Below you will find substitution energy and distance to the site's neighbours of 14 titanium-doped crystals. The numbers come from PET-OMat-S calculations run in UPET.

```
crystal   crystal structure                      defect  substitution energy (eV)  mean distance to neighbours (Å)
ScHf3              P6_3/mmc  Ti-doped, cell of 24 atoms                     0.166                           3.1297
HfTe2                 Fd-3m  Ti-doped, cell of 48 atoms                     0.524                           2.8258
TaNbAl6              P4/mmm  Ti-doped, cell of 32 atoms                     0.089                           2.8188
TaPd3                I4/mmm  Ti-doped, cell of 36 atoms                    -0.688                           2.8049
AgPt3            Cu3Au type  Ti-doped, cell of 32 atoms                    -4.047                           2.7705
InAs            zinc blende  Ti-doped, cell of 32 atoms                     0.040                           2.5243
ZrHfC2               P4/mmm  Ti-doped, cell of 32 atoms                     0.452                           2.2796
Sc3In2N5               C2/m  Ti-doped, cell of 30 atoms                     1.175                           2.1822
Sc4InN5                I4/m  Ti-doped, cell of 30 atoms                     0.740                           2.1743
YCuO2                  R-3m  Ti-doped, cell of 28 atoms                     2.030                           2.0374
Sc2O3                  C2/m  Ti-doped, cell of 45 atoms                     1.382                           2.0267
AlGaO3                   Cm  Ti-doped, cell of 30 atoms                     0.385                           2.0223
HfO2               P4_2/nmc  Ti-doped, cell of 24 atoms                     1.763                           1.8854
ZrO2               P4_2/nmc  Ti-doped, cell of 24 atoms                     1.491                           1.8841
```

Of all the crystals listed, Ti-doped ScHf3 has the largest distance to the site's neighbours (3.1297 Å) and Ti-doped ZrO2 the smallest (1.8841 Å). Sorting by substitution energy mostly sorts by distance to the site's neighbours in reverse: crystals with a higher substitution energy generally show a smaller distance to the site's neighbours. Compare Ti-doped ScHf3 with Ti-doped AgPt3: Ti-doped ScHf3 has the higher substitution energy, 0.166 eV against -4.047 eV, and still its distance to the site's neighbours is larger, 3.1297 Å against 2.7705 Å. Averaged over the 5 crystals that contain oxygen, the distance to the site's neighbours is 1.9712 Å. The others average 2.6122 Å. Quick note on the defects: they are neutral, and the energies assume exchange of atoms with the pure elements.